The table lists the volume per atom and density of 15 crystals of three elements, calculated with TPSS in VASP. Mean atomic masses follow from the formulas, not from the calculations.

```
crystal          structure  mean atomic mass (u)  volume per atom (Å³)  density (g/cm³)
NbV2N3               P-62m                 39.47                10.277             6.38
GaAlN2              Pmn2_1                 31.18                11.063             4.68
Ta2NbN3              P-62m                 82.80                11.627            11.83
YTiO3     cubic perovskite                 36.95                11.633             5.27
Ni4Si3Ge            P2_1/m                 48.96                12.201             6.66
Y3Ni13B2            P6/mmm                 58.41                12.503             7.76
BaTiO3    cubic perovskite                 46.64                12.954             5.98
NiPtSi2               P2_1                 77.49                13.511             9.52
SnPbO3                P4mm                 74.78                13.854             8.96
YMn6Ge6             P6/mmm                 65.72                13.931             7.83
Ti2NbGe6              C222                 69.38                15.941             7.23
YMn6Sn6             P6/mmm                 86.98                17.322             8.34
Cu5AuSn6              C2/m                102.25                19.436             8.74
Ba2BeN2             I4/mmm                 62.34                20.451             5.06
KSnSb               P6_3mc                 93.19                37.468             4.13
```

The mean atomic mass mostly follows the volume per atom, being higher in crystals whose volume per atom is larger. Ba2BeN2 and Ta2NbN3 run against the tendency. Ba2BeN2 has the larger volume per atom, 20.451 Å³ against 11.627 Å³, yet the lower mean atomic mass, 62.34 u against 82.80 u. The volume per atom averages 22.020 Å³ among the 4 crystals that contain tin and 13.281 Å³ among the others.